The following table collects calculated lattice parameter c and mean nearest-neighbour distance for 12 crystals of the NiAs type that contain tin. We obtain them with PBE in VASP. The calculations do not produce the mean atomic mass. It follows from the formula.

```
crystal,c (Å),mean nearest-neighbour distance (Å),mean atomic mass (u)
SnBi,7.7824,3.2006,163.8
AuSn,5.6587,2.8721,157.8
PtSn,5.5118,2.7686,156.9
IrSn,5.6560,2.7254,155.5
SnSb,7.5266,3.1120,120.2
InSn,6.3855,3.1354,116.8
RhSn,5.7756,2.7018,110.8
SnSe,7.5005,3.0545,98.8
GeSn,6.9007,2.9308,95.7
GaSn,5.9380,2.9478,94.2
CuSn,5.0697,2.6358,91.1
SiSn,7.0988,2.8484,73.4
```

The smallest lattice parameter c belongs to CuSn (5.0697 Å), the largest lattice parameter c to SnBi (7.7824 Å). As a rule, the mean nearest-neighbour distance is larger where the lattice parameter c is larger. SiSn runs against this tendency: its lattice parameter c is larger than that of GaSn (7.0988 Å against 5.9380 Å), yet its mean nearest-neighbour distance is smaller (2.8484 Å against 2.9478 Å).